Here we have 8 crystals that contain phosphorus. Their minimum optical phonon frequency, volume per atom, maximum zone-centre phonon frequency without LO shift and density were computed with PET-OMat-S, using UPET 0.3.1.

\begin{tabular}{lrrrrr}
\hline
crystal & structure & min. optical phonon at Γ (cm⁻¹) & volume per atom (Å³) & max. phonon at Γ, no LO shift (cm⁻¹) & density (g/cm³) \\
\hline
Al4GaP7N12 & P3m1 & -732.13 & 11.31 & 1008 & 3.44 \\
LiPSe2 & P4/mmm & -357.00 & 18.18 & 344 & 4.47 \\
Zn3Hg3P4 & P-43m & -43.57 & 21.95 & 239 & 6.97 \\
MgAgP & P-62m & 38.59 & 17.73 & 281 & 5.09 \\
Ga4Sb4As3P5 & Cm & 39.88 & 25.22 & 317 & 4.71 \\
AlGaIn2AsP3 & Cm & 48.66 & 24.13 & 409 & 4.25 \\
SrSn2P2 & P-3m1 & 73.57 & 27.66 & 258 & 4.65 \\
Al5SbP4 & I-4 & 116.42 & 22.42 & 416 & 2.82 \\
\hline
\end{tabular}

On the whole, the volume per atom follows the minimum optical phonon frequency: a crystal with a higher minimum optical phonon frequency usually has a larger volume per atom. The tendency does not hold for Al5SbP4 compared with Ga4Sb4As3P5. Although the minimum optical phonon frequency of Al5SbP4 is higher, at 116.42 cm⁻¹ against 39.88 cm⁻¹, its volume per atom of 22.42 Å³ is smaller than the 25.22 Å³ of Ga4Sb4As3P5. Looking at the minimum optical phonon frequency, Al5SbP4 sits at the top with 116.42 cm⁻¹, while Al4GaP7N12 is at the bottom with -732.13 cm⁻¹. Whenever you see a negative value among the phonon frequencies here, read it as an imaginary frequency. That is the sign that the structure is unstable in this form.